# Crystals of space group Cmc2_1 and their effective electron mass and formation energy

This update covers 14 crystals of space group Cmc2_1, with the effective electron mass and formation energy of each calculated with r2SCAN in VASP.

| crystal | electron mass (mₑ) | formation energy (eV/atom) |
|---|---|---|
| Zn3Te2S | 0.14 | -0.674 |
| AlGa2As3 | 0.18 | -0.505 |
| In4CO4 | 0.18 | -1.100 |
| Ge3N2O3 | 0.23 | -0.918 |
| Mg3Se2S | 0.23 | -1.535 |
| HfGeTe4 | 0.36 | -0.534 |
| Al4CO4 | 0.40 | -2.575 |
| Na2SiO3 | 0.48 | -2.595 |
| Ba2YScSe5 | 0.50 | -2.233 |
| Na2S3 | 0.52 | -0.822 |
| SrZnF4 | 0.54 | -3.414 |
| K2S3 | 0.60 | -0.970 |
| Zr3N2O3 | 1.33 | -2.899 |
| NbAlO4 | 2.39 | -2.919 |

On the whole, the effective electron mass goes down as the formation energy goes up, although some crystals may not fit the trend. Na2S3 and Mg3Se2S go against this. The formation energy of Na2S3 is higher (-0.822 eV/atom versus -1.535 eV/atom), but its effective electron mass, 0.52 mₑ, is larger than the 0.23 mₑ of Mg3Se2S.